Calculated volume per atom and density of crystals with the fluorite structure

The table below lists the volume per atom and density of 10 crystals with the fluorite structure, calculated with PET-OMAD-S in UPET 0.3.1. The mean atomic mass is not a calculated result. It follows directly from the formula.

| crystal | volume per atom (Å³) | mean atomic mass (u) | density (g/cm³) |
|---|---|---|---|
| TiSi2 | 16.7 | 34.68 | 3.452 |
| TiO2 | 9.1 | 26.62 | 4.865 |
| RuSi2 | 14.8 | 52.41 | 5.889 |
| ZrSe2 | 22.9 | 83.06 | 6.032 |
| GeSn2 | 26.8 | 103.35 | 6.400 |
| NbH2 | 7.7 | 31.64 | 6.840 |
| CuSn2 | 21.7 | 100.32 | 7.675 |
| WSi2 | 16.5 | 80.00 | 8.057 |
| PtSi2 | 15.9 | 83.75 | 8.768 |
| IrSi2 | 15.2 | 82.80 | 9.040 |

Of all entries, GeSn2 has the largest volume per atom at 26.8 Å³, while NbH2 has the smallest at 7.7 Å³. Where volume per atom is larger, mean atomic mass is usually higher too. Against the tendency, TiSi2 shows a larger volume per atom than IrSi2 (16.7 Å³ vs. 15.2 Å³), while its mean atomic mass is lower (34.68 u vs. 82.80 u).